### Crystals that contain hafnium and their minimum direct gaps

This table holds the minimum direct gaps of 7 crystals that contain hafnium. The numbers come from TASK calculations run in VASP. Structure relaxation was a separate step. It used another method, r2SCAN. The mean atomic mass is taken from the formula. It is not a result of the calculations.

| crystal | minimum direct gap (eV) | mean atomic mass (u) |
|---|---|---|
| HfRuTe (half-Heusler) | 0.7 | 135.72 |
| HfS2 (Fd-3m) | 1.5 | 80.87 |
| ZrHf2TiO8 (Immm) | 3.6 | 52.01 |
| ZrHfO4 (Pc) | 5.2 | 55.62 |
| HfO2 (fluorite) | 5.3 | 70.16 |
| HfO2 (Pca2_1) | 5.9 | 70.16 |
| HfZnF6 (R-3) | 8.5 | 44.73 |

Compare the minimum direct gap and mean atomic mass columns. Mostly, where the minimum direct gap is larger, the mean atomic mass is lower. The trend is not strict. For HfO2 (Pca2_1) the minimum direct gap is 5.9 eV, for ZrHf2TiO8 it is 3.6 eV. So HfO2 (Pca2_1) has the larger minimum direct gap. But the mean atomic mass of HfO2 (Pca2_1) (70.16 u) is higher than that of ZrHf2TiO8 (52.01 u).